### Density and mean nearest-neighbour distance in crystals of space group Pmm2, computed values

Using Quantum ESPRESSO with PBEsol, density and mean nearest-neighbour distance were calculated for 9 crystals of space group Pmm2. The table gives the results. Mean atomic masses come from the formulas, not from the calculations.

\begin{tabular}{lrrr}
\hline
crystal & mean atomic mass (u) & density (g/cm³) & mean nearest-neighbour distance (Å) \\
\hline
Al2Ga4AsP5 & 47 & 3.780 & 2.3687 \\
Al3BSb2As2 & 61 & 4.343 & 2.4158 \\
SrPbAsI & 124 & 4.616 & 2.9305 \\
MgCdTeSe & 86 & 4.696 & 2.6555 \\
Cd2Hg2Te2SeS & 124 & 6.745 & 2.6487 \\
NbVN2 & 43 & 7.467 & 2.1001 \\
ZrHfNb2O8 & 49 & 7.602 & 2.0479 \\
TiNbPb2O6 & 65 & 8.530 & 2.0986 \\
TiWN2 & 65 & 11.134 & 2.1352 \\
\hline
\end{tabular}

Between ZrHfNb2O8 (2.0479 Å) and SrPbAsI (2.9305 Å) lies the whole spread of mean nearest-neighbour distance in this table. Sorting by mean atomic mass puts the crystals roughly, but not strictly, in order of rising mean nearest-neighbour distance. Compare TiNbPb2O6 with Al2Ga4AsP5. The mean atomic mass of TiNbPb2O6 is 65 u, that of Al2Ga4AsP5 47 u, and yet the mean nearest-neighbour distance of TiNbPb2O6 (2.0986 Å) is smaller than that of Al2Ga4AsP5 (2.3687 Å). Caution: being calculated does not mean a crystal can be made. Some in this list exist only on paper.